# Calculated effective hole masses of crystals of space group P3m1

The effective hole masses below were calculated for 17 crystals of space group P3m1 with LAK, using VASP. The geometries come from an earlier relaxation with r2SCAN. The column of mean atomic mass follows directly from each formula.

```
crystal      mean atomic mass (u)  hole mass (mₑ)
ZnHgTeSe                    118.1           0.116
CdHgSeS                     106.0           0.160
Cd7HgSe8                    101.2           0.322
Ge2SnTe2Se                   99.7           0.187
ZnCd7Se8                     92.8           0.349
MgCd7Se8                     90.2           0.404
Zn2Cd4Se5S                   83.9           0.426
Al5InSb4As2                  73.9           0.213
AlInSbP                      73.6           0.247
Zn2SeS                       60.4           0.450
Zn6SeS5                      52.6           0.505
AlGaInP3                     50.7           0.321
Mg3Zn3SeS5                   42.4           0.524
HfSi3C4                      38.8           2.396
ScAlInN3                     38.1           0.627
GaAlN2                       31.2           0.728
ScAlN2                       25.0           3.024
```

The largest effective hole mass belongs to ScAlN2 (3.024 mₑ), the smallest to ZnHgTeSe (0.116 mₑ). A larger effective hole mass tends to go with a lower mean atomic mass. Zn2Cd4Se5S and AlGaInP3 break the pattern. The effective hole mass of Zn2Cd4Se5S is larger (0.426 mₑ against 0.321 mₑ), but its mean atomic mass is higher (83.9 u against 50.7 u). Another exception: Cd7HgSe8 has a larger effective hole mass than Al5InSb4As2 (0.322 mₑ against 0.213 mₑ) and still a higher mean atomic mass (101.2 u against 73.9 u). Mean effective hole mass: 1.460 mₑ for the 3 crystals that contain nitrogen, 0.473 mₑ for the rest.